This entry collects formation energy, density and effective electron mass of 11 crystals that contain tin. We calculated everything with r2SCAN, using the unnamed code. Mean atomic mass comes straight from the formula, not from the calculations.

| crystal | structure | mean atomic mass (u) | formation energy (eV/atom) | density (g/cm³) | electron mass (mₑ) |
|---|---|---|---|---|---|
| Ca2TiSnO6 | Pmm2 | 34.3 | -2.864 | 4.5 | 1.09 |
| Al4SnPbO8 | Pm | 40.1 | -2.703 | 4.7 | 0.82 |
| HfSiGe4Sn2O16 | P1 | 41.3 | -2.023 | 4.2 | 0.57 |
| SiGeSn2O8 | C2 | 38.8 | -1.903 | 4.0 | 0.48 |
| Sr2ZrSnO6 | P4/mcc | 48.1 | -3.042 | 5.9 | 0.44 |
| ZrHf2SnPb4O12 | Amm2 | 79.4 | -2.451 | 9.3 | 0.33 |
| HfCd2SnO6 | R3 | 61.8 | -2.201 | 8.2 | 0.29 |
| Cs2SnI5Br | I4mm | 122.1 | -1.288 | 4.5 | 0.28 |
| Si13Sn | R3 | 34.6 | 0.035 | 2.7 | 0.26 |
| Ge2SnN4 | P2_1/m | 45.7 | -0.001 | 5.5 | 0.20 |
| Cs3SnPb2Br9 | P-3m1 | 110.1 | -1.552 | 4.4 | 0.20 |

Formation energy and effective electron mass tend to move in opposite directions here: where the formation energy is higher, the effective electron mass is mostly smaller. Not every pair follows it. For Al4SnPbO8 the formation energy is -2.703 eV/atom and for Sr2ZrSnO6 it is -3.042 eV/atom, but the effective electron mass of Al4SnPbO8 (0.82 mₑ) is larger than that of Sr2ZrSnO6 (0.44 mₑ). Likewise for HfSiGe4Sn2O16 and ZrHf2SnPb4O12: with -2.023 eV/atom against -2.451 eV/atom, HfSiGe4Sn2O16 has the higher formation energy, yet HfSiGe4Sn2O16 is the one whose effective electron mass is larger (0.57 mₑ vs. 0.33 mₑ). Mean formation energy: -2.455 eV/atom for the 7 crystals that contain oxygen, -0.702 eV/atom for all others. The formation energy runs from -3.042 eV/atom for Sr2ZrSnO6 up to 0.035 eV/atom for Si13Sn.